Calculated volume per atom and density for crystals of space group P-43m

For 7 crystals of space group P-43m, the table reports the volume per atom and density, computed at the PBEsol+U level in Quantum ESPRESSO. Mean atomic masses are included for reference. They follow from the formula of each crystal.

| crystal | volume per atom (Å³) | density (g/cm³) | mean atomic mass (u) |
|---|---|---|---|
| Zr3HfO8 | 10.9 | 7.355 | 48.35 |
| Zr3TiO8 | 10.7 | 5.793 | 37.46 |
| ZnCd3Te4 | 32.7 | 5.792 | 114.13 |
| Zr3SiO8 | 10.4 | 5.697 | 35.81 |
| Cd4Se3S | 27.3 | 5.455 | 89.83 |
| Zn4Se3S | 21.7 | 5.063 | 66.31 |
| ZnCd3S4 | 23.4 | 4.716 | 66.36 |

Within the table, the volume per atom is largest for ZnCd3Te4, at 32.7 Å³, and smallest for Zr3SiO8, at 10.4 Å³. The ordering by the volume per atom and the ordering by the mean atomic mass coincide for every crystal in the table. Averaged over the 3 crystals that contain oxygen, the volume per atom is 10.7 Å³, while the remaining crystals average 26.3 Å³.